**A comparison of mean nearest-neighbour distance and formation energy across crystals that contain tin**

For 11 crystals that contain tin, the mean nearest-neighbour distance and formation energy were calculated with LDA using SIESTA, and the results are gathered in the following table.

```
crystal                    mean nearest-neighbour distance (Å)  formation energy (eV/atom)
VMoSn2O8 (Imm2)                                           1.97                     −2.1480
Si3Ge2SnC2 (Cm)                                           2.07                      0.2966
SrSnO3 (cubic perovskite)                                 2.19                     −2.5674
BeSnAs2 (R3m)                                             2.36                     −0.0563
Si2Ge2Sn (Cm)                                             2.43                      0.0672
ZnSnAs2 (P-4m2)                                           2.49                     −0.0891
ReWSn2S8 (P3m1)                                           2.49                     −0.4567
Zn2SnPbSb2As2 (C2)                                        2.54                      0.0528
Ni3Ag3Sn2 (Pm)                                            2.58                      0.0403
GeSnBi2Te5 (R3m)                                          3.01                     −0.1846
Sn4Te7Se (P3m1)                                           3.01                     −0.0750
```

The mean nearest-neighbour distance offers little guidance as to the formation energy here, since the two show no clear connection across the table. It should be kept in mind that such calculations do not establish whether every one of these crystals can be synthesised, and some are known only as hypothetical structures.